**Calculated effective electron mass, mean nearest-neighbour distance and effective hole mass of crystals of three elements**

For each of 7 crystals of three elements, the table gives effective electron mass, mean nearest-neighbour distance and effective hole mass. Values are results of PBEsol+D3 calculations carried out with GPAW 26.7.0.

| crystal | structure | electron mass (mₑ) | mean nearest-neighbour distance (Å) | hole mass (mₑ) |
|---|---|---|---|---|
| AlInAs2 | P-4m2 | 0.062 | 2.4969 | 0.13 |
| In2SeS | R3m | 0.096 | 2.5673 | 0.21 |
| Ga3AlN4 | P3m1 | 0.195 | 1.9345 | 0.53 |
| Ga2SeS | P6_3mc | 0.439 | 2.3966 | 0.29 |
| Al2CdS4 | spinel | 0.451 | 2.4169 | 0.62 |
| Al4Se3S | P3m1 | 0.458 | 2.4091 | 0.42 |
| BaClF | P4/nmm | 0.527 | 2.7986 | 1.42 |

BaClF has the largest effective electron mass in this set (0.527 mₑ). The smallest value is that of AlInAs2 (0.062 mₑ). Crystals with a larger effective electron mass tend to have a larger effective hole mass as well, though not in every case. The tendency does not hold for Ga2SeS compared with Ga3AlN4. With a larger effective electron mass (0.439 mₑ, against 0.195 mₑ for Ga3AlN4), Ga2SeS has a smaller effective hole mass, 0.29 mₑ against 0.53 mₑ.